The following table gathers calculated band gap and effective electron mass for 15 crystals that contain gallium. The calculations were performed in CP2K at the PBE level. The mean atomic mass requires no calculation, being determined by the composition.

```
crystal              mean atomic mass (u)  band gap (eV)  electron mass (mₑ)
ScAlGaN3 (Cmcm)                      30.6          1.683                0.46
Al3GaB2N6 (Cm)                       21.4          4.025                0.45
YGaO3 (R3c)                          41.3          3.278                0.44
AlGaBN3 (P3m1)                       24.9          3.009                0.41
LiGaS2 (R3m)                         35.2          1.250                0.37
Sc4GaN5 (R-3m)                       32.0          0.395                0.32
Ga2Ge2O7 (C2/c)                      36.1          2.487                0.29
Zn6Al3GaO12 (Cm)                     33.4          1.466                0.24
Sc4Al2GaN7 (I4mm)                    28.7          0.313                0.24
YGa2BN4 (Pm)                         36.9          0.938                0.23
ScAlGa4N6 (P3m1)                     36.2          2.187                0.21
AlGa2P2N (Cm)                        40.4          0.366                0.11
Ga3InP4 (Cm)                         56.0          0.895                0.08
Al2GaInAs3P (Pm)                     61.8          0.805                0.07
Al2Ga2Sb3As (P-4m2)                  79.2          0.360                0.03
```

The band gap ranges from 0.313 eV for Sc4Al2GaN7 to 4.025 eV for Al3GaB2N6. There is a general tendency for the effective electron mass to be larger in those crystals whose band gap is larger.

Compare ScAlGa4N6 with Sc4GaN5. With 2.187 eV against 0.395 eV, ScAlGa4N6 has a larger band gap, yet its effective electron mass of 0.21 mₑ is smaller than the 0.32 mₑ of Sc4GaN5. The 3 crystals that contain boron have a mean band gap of 2.657 eV, the remainder one of 1.290 eV.